This table contains 16 crystals that contain zinc and their band gap and density, each calculated with r2SCAN+rVV10 in VASP.

<table>
<tr><th>crystal</th><th>structure</th><th>band gap (eV)</th><th>density (g/cm³)</th></tr>
<tr><td>TaZn3</td><td>Cu3Au type</td><td>0.00</td><td>10.737</td></tr>
<tr><td>ZnGe2H6</td><td>P2_1/c</td><td>2.72</td><td>3.069</td></tr>
<tr><td>ZnCd2Te3</td><td>I-4m2</td><td>1.28</td><td>5.738</td></tr>
<tr><td>Zn4CdSe5</td><td>R3m</td><td>1.37</td><td>5.408</td></tr>
<tr><td>MgZn2Sn3O6</td><td>P4mm</td><td>0.00</td><td>5.025</td></tr>
<tr><td>Zn2GeSn3O6</td><td>P4mm</td><td>1.39</td><td>5.549</td></tr>
<tr><td>ZnCdO2</td><td>P4/mmm</td><td>0.00</td><td>7.297</td></tr>
<tr><td>ZnPb3Se2S2</td><td>Cm</td><td>1.08</td><td>6.149</td></tr>
<tr><td>ZnCdPbO3</td><td>P4mm</td><td>0.00</td><td>7.594</td></tr>
<tr><td>ZrZnNi4</td><td>F-43m</td><td>0.00</td><td>8.665</td></tr>
<tr><td>ZnGeN2</td><td>R3m</td><td>0.00</td><td>5.955</td></tr>
<tr><td>ZnCdSeS</td><td>P3m1</td><td>1.10</td><td>5.066</td></tr>
<tr><td>ZnPbS2</td><td>P3m1</td><td>0.95</td><td>5.440</td></tr>
<tr><td>ZnNi3</td><td>Cu3Au type</td><td>0.00</td><td>9.156</td></tr>
<tr><td>ZnPt3</td><td>Cu3Au type</td><td>0.00</td><td>18.373</td></tr>
<tr><td>Zn3CdSeS3</td><td>R3m</td><td>2.00</td><td>4.679</td></tr>
</table>

- At 18.373 g/cm³, the density of ZnPt3 is the highest in the set. That of ZnGe2H6, 3.069 g/cm³, is the lowest.
- Crystals with a higher density tend to have a smaller band gap.
- ZnPb3Se2S2 and MgZn2Sn3O6 run against this tendency: ZnPb3Se2S2 has the higher density (6.149 g/cm³ against 5.025 g/cm³), yet its band gap is larger (1.08 eV against 0.00 eV).